**Calculated longitudinal speed of sound, Young's modulus and volume per atom of crystals that contain zirconium**

The table lists the longitudinal speed of sound, Young's modulus and volume per atom of 10 crystals that contain zirconium, calculated with MACE-MPA-0 in MACE 0.3.16.

| crystal | structure | longitudinal speed of sound (km/s) | Young's modulus (GPa) | volume per atom (Å³) |
|---|---|---|---|---|
| Zr3Ta3Al2C4 | P3m1 | 6.2 | 283.86 | 14.42 |
| Zr3HfN4 | Cmmm | 7.0 | 331.92 | 12.09 |
| ZrHfAl4O10 | Amm2 | 7.2 | 180.14 | 11.40 |
| Zr4NbN5 | I4/mmm | 7.5 | 296.32 | 12.01 |
| ZrHfSiC | Pmc2_1 | 5.5 | 209.04 | 14.45 |
| Zr3Hf2N5 | C2/m | 6.7 | 335.19 | 12.01 |
| ZrFe6Si3Ge3 | P3m1 | 6.2 | 227.99 | 13.05 |
| ZrCr2 | cubic Laves | 5.8 | 107.44 | 15.36 |
| ZrInN2 | P4/mmm | 5.9 | 189.23 | 12.78 |
| Zr5SnN8 | R-3m | 6.2 | 148.90 | 13.81 |

Crystals with a larger volume per atom mostly have a lower longitudinal speed of sound. The tendency does not hold between Zr3Ta3Al2C4 and ZrInN2: the volume per atom is 14.42 Å³ for Zr3Ta3Al2C4 and 12.78 Å³ for ZrInN2, but the longitudinal speed of sound is 6.2 km/s for Zr3Ta3Al2C4 and 5.9 km/s for ZrInN2, so Zr3Ta3Al2C4 has the higher longitudinal speed of sound.